I used Quantum ESPRESSO 7.5 with PBE to calculate the mean nearest-neighbour distance and density of states near the Fermi level for 8 crystals of space group P-6m2 that contain tellurium. The table gives the values I obtained.

| crystal | mean nearest-neighbour distance (Å) | DOS within 0.2 eV of the Fermi level (states/eV per atom) |
|---|---|---|
| Sn2TeSe | 3.106 | 0.153 |
| Zn2TeSe | 2.765 | 0.225 |
| Na6SiTe | 2.956 | 0.230 |
| Na6GeTe | 2.984 | 0.249 |
| Cr2TeSe | 2.752 | 0.495 |
| Pd2TeSe | 2.746 | 0.557 |
| V2CuAuTe4 | 2.596 | 0.924 |
| Fe2TeSe | 2.518 | 1.041 |

The density of states near the Fermi level and the mean nearest-neighbour distance mostly move in opposite directions: when the density of states near the Fermi level is higher, the mean nearest-neighbour distance is usually smaller. An example that breaks the pattern is Na6GeTe compared with Zn2TeSe. Its density of states near the Fermi level (0.249 states/eV per atom) is higher than that of Zn2TeSe (0.225 states/eV per atom), and still its mean nearest-neighbour distance (2.984 Å) is larger than the 2.765 Å of Zn2TeSe. The mean nearest-neighbour distance ranges from 2.518 Å for Fe2TeSe to 3.106 Å for Sn2TeSe.